For 12 crystals that contain gallium, WC calculations in Quantum ESPRESSO 7.5 yield the band gaps shown in the table. We relax all structures with PBEsol before these calculations. Unlike the other columns, the mean atomic mass follows from the formula rather than from the calculations.

```
crystal             mean atomic mass (u)  band gap (eV)
GaAl3N4 (P3m1)                      25.8          3.240
YSc5GaN7 (Cm)                       34.4          0.248
YSc2Ga3N6 (P3m1)                    39.3          0.706
Al2GaInP4 (R3m)                     45.3          1.104
GaInN2 (R-3m)                       53.1          0.455
GaBSbP (P3m1)                       58.3          0.548
GaIn3P4 (Amm2)                      67.3          0.479
Ga5As4P (R3m)                       67.9          0.595
GaIn3Sb2P2 (Amm2)                   90.0          0.000
Ga2In4Sb3AsP2 (P1)                  91.7          0.000
GaIn3Sb2As2 (Fmm2)                 100.9          0.000
GaIn3Sb4 (Amm2)                    112.7          0.000
```

Averaged over the 5 crystals that contain antimony, the band gap is 0.110 eV. The other crystals average 0.975 eV. The mean atomic mass and the band gap mostly move in opposite directions across the table. One exception is Ga5As4P compared with YSc5GaN7. Its mean atomic mass is higher (67.9 u against 34.4 u), while its band gap is larger (0.595 eV against 0.248 eV). WC usually gives band gaps smaller than the measured values.